### Calculated formation energy and band gap of crystals that contain oxygen

Calculated values of formation energy and band gap for 12 crystals that contain oxygen follow. Method: PBE. Program: Quantum ESPRESSO. Mean atomic masses follow from the formulas, not from the calculations.

| crystal | formation energy (eV/atom) | mean atomic mass (u) | band gap (eV) |
|---|---|---|---|
| MgO (Pm-3n) | -2.562 | 20.2 | 2.9 |
| Na2FeCoO4 (P-3m1) | -1.308 | 28.1 | 0.0 |
| MgCu3O4 (Cm) | -0.919 | 34.9 | 0.0 |
| Ca2Zn5O7 (R3m) | -1.744 | 37.1 | 1.1 |
| YNbO4 (Imm2) | -3.062 | 41.0 | 3.9 |
| Ca2CoReO6 (I4/m) | -2.036 | 42.1 | 0.0 |
| ReMoO6 (P2_1/m) | -1.783 | 47.3 | 0.0 |
| Zn3SnO4 (P3m1) | -1.247 | 47.4 | 0.2 |
| NbGaSn2O6 (P4/mmm) | -1.737 | 49.6 | 0.9 |
| Sr2In2O5 (Ima2) | -2.105 | 53.9 | 1.0 |
| Sn4Bi3SbO14 (R-3m) | -1.380 | 65.8 | 2.3 |
| Ba2TaBiO6 (I4/m) | -2.532 | 76.1 | 2.8 |

Where the formation energy is higher, the band gap is mostly smaller. Against this, Sn4Bi3SbO14 has a higher formation energy than Ca2CoReO6 (-1.380 eV/atom against -2.036 eV/atom) but a larger band gap (2.3 eV against 0.0 eV).